Point defects in crystals that contain carbon: maximum shift of a host atom and outward shift of the neighbours

For 14 point defects in crystals that contain carbon, the maximum shift of a host atom and outward shift of the neighbours were calculated in the unnamed code with PBEsol. The results are tabulated here.

```json
[
  {"crystal": "Si2GeC", "crystal structure": "Cm", "defect": "C vacancy (site 2 of 3), cell of 35 atoms", "max. shift of a host atom (Å)": 0.523, "mean outward shift of neighbours (Å)": -0.087},
  {"crystal": "Si3GeSnC3", "crystal structure": "R3m", "defect": "Si vacancy (site 3 of 3), cell of 31 atoms", "max. shift of a host atom (Å)": 0.403, "mean outward shift of neighbours (Å)": 0.049},
  {"crystal": "Zr2Nb3SiCN3", "crystal structure": "Cm", "defect": "Nb vacancy (5-fold site), cell of 29 atoms", "max. shift of a host atom (Å)": 0.339, "mean outward shift of neighbours (Å)": 0.057},
  {"crystal": "Si4Ge3C", "crystal structure": "P-43m", "defect": "C vacancy, cell of 63 atoms", "max. shift of a host atom (Å)": 0.240, "mean outward shift of neighbours (Å)": -0.240},
  {"crystal": "YbC6", "crystal structure": "P6_3/mmc", "defect": "Yb vacancy, cell of 55 atoms", "max. shift of a host atom (Å)": 0.138, "mean outward shift of neighbours (Å)": 0.003},
  {"crystal": "Pt2Si3Sn2C3", "crystal structure": "P3m1", "defect": "C vacancy (next to 1 Si), cell of 39 atoms", "max. shift of a host atom (Å)": 0.117, "mean outward shift of neighbours (Å)": 0.117},
  {"crystal": "Hf2Ti4C3N3", "crystal structure": "Cm", "defect": "C vacancy (site 3 of 3), cell of 23 atoms", "max. shift of a host atom (Å)": 0.105, "mean outward shift of neighbours (Å)": 0.091},
  {"crystal": "Zr2CN", "crystal structure": "R-3m", "defect": "C vacancy, cell of 27 atoms", "max. shift of a host atom (Å)": 0.096, "mean outward shift of neighbours (Å)": 0.094},
  {"crystal": "Hf4TiC5", "crystal structure": "R-3m", "defect": "Ti vacancy, cell of 39 atoms", "max. shift of a host atom (Å)": 0.082, "mean outward shift of neighbours (Å)": 0.075},
  {"crystal": "Ti3Ta3Al2C4", "crystal structure": "P3m1", "defect": "Al vacancy (next to 6 Al and 6 Ti), cell of 47 atoms", "max. shift of a host atom (Å)": 0.053, "mean outward shift of neighbours (Å)": -0.006},
  {"crystal": "Y2CS", "crystal structure": "R-3m", "defect": "S vacancy, cell of 27 atoms", "max. shift of a host atom (Å)": 0.046, "mean outward shift of neighbours (Å)": 0.045},
  {"crystal": "CrW3C2N2", "crystal structure": "Fmm2", "defect": "Cr-on-W antisite (next to 4 C and 2 N), −2.4% biaxial strain in the (001) plane, cell of 24 atoms", "max. shift of a host atom (Å)": 0.040, "mean outward shift of neighbours (Å)": -0.037},
  {"crystal": "Nb2WCN2", "crystal structure": "P3m1", "defect": "C vacancy, cell of 23 atoms", "max. shift of a host atom (Å)": 0.030, "mean outward shift of neighbours (Å)": 0.007},
  {"crystal": "WMo4C5", "crystal structure": "Amm2", "defect": "W-on-Mo antisite (site 2 of 2), cell of 30 atoms", "max. shift of a host atom (Å)": 0.004, "mean outward shift of neighbours (Å)": -0.003}
]
```

Sorting by the maximum shift of a host atom gives no recognizable order in the outward shift of the neighbours. Averaged over the 3 crystals that contain germanium, the outward shift of the neighbours is -0.093 Å. Averaged over the others, it is 0.040 Å. Range of the outward shift of the neighbours: from -0.240 Å for the C vacancy in Si4Ge3C to 0.117 Å for the C vacancy in Pt2Si3Sn2C3.